For 11 crystals that contain iron, the net spin moment per atom and degree of spin polarisation near the Fermi level were calculated with PBE using VASP 6.6.1. The results are tabulated below. Structures used here came from an earlier relaxation with LDA. The mean atomic mass was added from the formula and did not come from the calculations.

```
crystal	structure	net moment per atom (μB)	mean atomic mass (u)	degree of spin polarisation (%)
FeNiB2	Amm2	0.2	34	6.74
Fe2SeO	I-4m2	1.4	52	68.48
Mn2FeCoB4	Pm	0.6	33	44.26
MnFe3	P4/mmm	1.8	56	42.16
FeNiPt2Si2	R-3m	0.5	93	33.95
Ba2FeI6	Fm-3m	0.4	121	85.73
FeCo2Ni	P4/mmm	1.5	58	47.98
Mn2FeNi3	Cmmm	0.8	57	8.34
Ba2GaFeO4F2	I4/mmm	0.4	50	64.95
Mn2FePt3	Cmmm	1.6	125	16.24
Mn2FePd3	Cmmm	1.8	81	8.73
```

The net spin moment per atom and the degree of spin polarisation near the Fermi level did not follow each other in any clear way here. Mean degree of spin polarisation near the Fermi level: 23.95 % for the 5 crystals that contain manganese, 51.30 % for the others.

With one element replaced by the next one down its group, the degree of spin polarisation near the Fermi level went up each time (Mn2FeNi3 8.34 %, Mn2FePd3 8.73 %, Mn2FePt3 16.24 %). Ba2FeI6 came out with the highest degree of spin polarisation near the Fermi level (85.73 %), while FeNiB2 had the lowest degree of spin polarisation near the Fermi level (6.74 %).